The table lists the minimum direct gap, density and mean nearest-neighbour distance of 8 crystals of three elements, as calculated with PBE+D4 in CP2K. The mean atomic mass is derived from the chemical formula rather than from the calculations.

<table>
<tr><th>crystal</th><th>minimum direct gap (eV)</th><th>density (g/cm³)</th><th>mean nearest-neighbour distance (Å)</th><th>mean atomic mass (u)</th></tr>
<tr><td>Zn2CdO3 (I-4m2)</td><td>0.2</td><td>5.98</td><td>2.031</td><td>48.5</td></tr>
<tr><td>KHgBr3 (R-3c)</td><td>0.3</td><td>4.87</td><td>2.910</td><td>95.9</td></tr>
<tr><td>In5AsP4 (I-4m2)</td><td>0.3</td><td>4.87</td><td>2.572</td><td>77.3</td></tr>
<tr><td>In2CdTe4 (I-4)</td><td>0.8</td><td>5.78</td><td>2.830</td><td>121.8</td></tr>
<tr><td>CdZnS2 (R3m)</td><td>1.3</td><td>4.50</td><td>2.387</td><td>60.5</td></tr>
<tr><td>Sr2NF (R-3m)</td><td>1.6</td><td>4.52</td><td>2.626</td><td>52.1</td></tr>
<tr><td>Sr2HN (R-3m)</td><td>1.8</td><td>4.04</td><td>2.641</td><td>47.6</td></tr>
<tr><td>Al5Ga3N8 (P-4)</td><td>3.2</td><td>4.38</td><td>1.900</td><td>28.5</td></tr>
</table>

Where the mean nearest-neighbour distance is larger, the mean atomic mass is usually higher too. One exception is given by Sr2HN and CdZnS2, with values of mean nearest-neighbour distance of 2.641 Å and 2.387 Å and values of mean atomic mass of 47.6 u and 60.5 u. Here the crystal with the larger mean nearest-neighbour distance, Sr2HN, has the lower mean atomic mass. KHgBr3 shows the largest mean nearest-neighbour distance of the table and Al5Ga3N8 the smallest.